Crystals that contain copper: mean nearest-neighbour distance and density

Calculations with r2SCAN+D3(BJ) in VASP gave the mean nearest-neighbour distance and density of 13 crystals that contain copper shown in the table. The mean atomic mass listed for each crystal follows directly from its formula.

| crystal | structure | mean nearest-neighbour distance (Å) | mean atomic mass (u) | density (g/cm³) |
|---|---|---|---|---|
| La2Cu2SnPb | P-6m2 | 2.8800 | 121.8 | 8.1 |
| CuI | zinc blende | 2.5880 | 95.2 | 5.9 |
| CuTe | Pmmn | 2.5821 | 95.6 | 7.1 |
| CuI | P3m1 | 2.5768 | 95.2 | 6.1 |
| CuI | P-3m1 | 2.5759 | 95.2 | 6.1 |
| Cu2SeI2 | Pmmm | 2.4319 | 92.0 | 5.0 |
| CuSe | P6_3/mmc | 2.3497 | 71.3 | 6.1 |
| CuS2 | R-3m | 2.3239 | 42.6 | 4.4 |
| Cu3As | ReO3 type | 2.2534 | 66.4 | 4.8 |
| CdCuSnO3 | P4mm | 2.0911 | 57.1 | 7.3 |
| CuO2 | rutile | 1.8866 | 31.8 | 5.7 |
| CuO2 | I4_1/amd | 1.8463 | 31.8 | 5.1 |
| MgCu2F12 | P-4m2 | 1.8083 | 25.3 | 3.3 |

Mean nearest-neighbour distance ranges from 1.8083 Å for MgCu2F12 to 2.8800 Å for La2Cu2SnPb. In most cases, the larger the mean nearest-neighbour distance, the higher the mean atomic mass. CuI (zinc blende) departs from the tendency relative to CuTe: mean nearest-neighbour distance 2.5880 Å against 2.5821 Å, mean atomic mass 95.2 u against 95.6 u. Its mean atomic mass is thus lower although its mean nearest-neighbour distance is larger.